### Minimum optical phonon frequency and Poisson's ratio of crystals of space group P2/m

For 15 crystals of space group P2/m, minimum optical phonon frequency and Poisson's ratio were calculated with MACE-MPA-0 using MACE. The results are tabulated below. The mean atomic mass column follows directly from each formula and was not calculated.

| crystal | min. optical phonon at Γ (cm⁻¹) | mean atomic mass (u) | Poisson's ratio |
|---|---|---|---|
| CaAl2C2 | 150 | 24 | 0.278 |
| TaNbMo2 | 138 | 116 | 0.359 |
| Ni7Pd | 89 | 65 | 0.310 |
| Y6ScInN8 | 86 | 50 | 0.215 |
| Hf2TiCrN4 | 78 | 64 | 0.293 |
| Ni2Pt3Ru5 | 76 | 121 | 0.304 |
| Hf2VN3 | 63 | 75 | 0.293 |
| AlAgPt2Mo12 | 39 | 105 | 0.369 |
| NiAu2Pt | 20 | 162 | 0.386 |
| ZnSnPb2Te4 | −49 | 139 | 0.343 |
| Sn4Te2SeS | −50 | 105 | 0.297 |
| Y6ScGaN8 | −100 | 48 | 0.263 |
| Ge2Sn4Se3S3 | −101 | 79 | 0.317 |
| Y6ScAlN8 | −139 | 45 | 0.242 |
| Zr2HfNbO8 | −195 | 48 | 0.332 |

The Poisson's ratio ranges from 0.215 for Y6ScInN8 to 0.386 for NiAu2Pt. Crystals with a higher mean atomic mass mostly have a higher Poisson's ratio. The trend does not hold for Hf2VN3 and Zr2HfNbO8. With 75 u against 48 u, the mean atomic mass of Hf2VN3 is higher, while its Poisson's ratio, 0.293 against 0.332, is lower. Down the group, the Poisson's ratio does not change in one direction: Y6ScAlN8 0.242, Y6ScGaN8 0.263, Y6ScInN8 0.215. Of the crystals listed, 3 contain yttrium. Their mean Poisson's ratio is 0.240, compared with 0.323 for the others. In the phonon table, a negative frequency stands for an imaginary one. Any structure that has such a frequency is not stable in this form.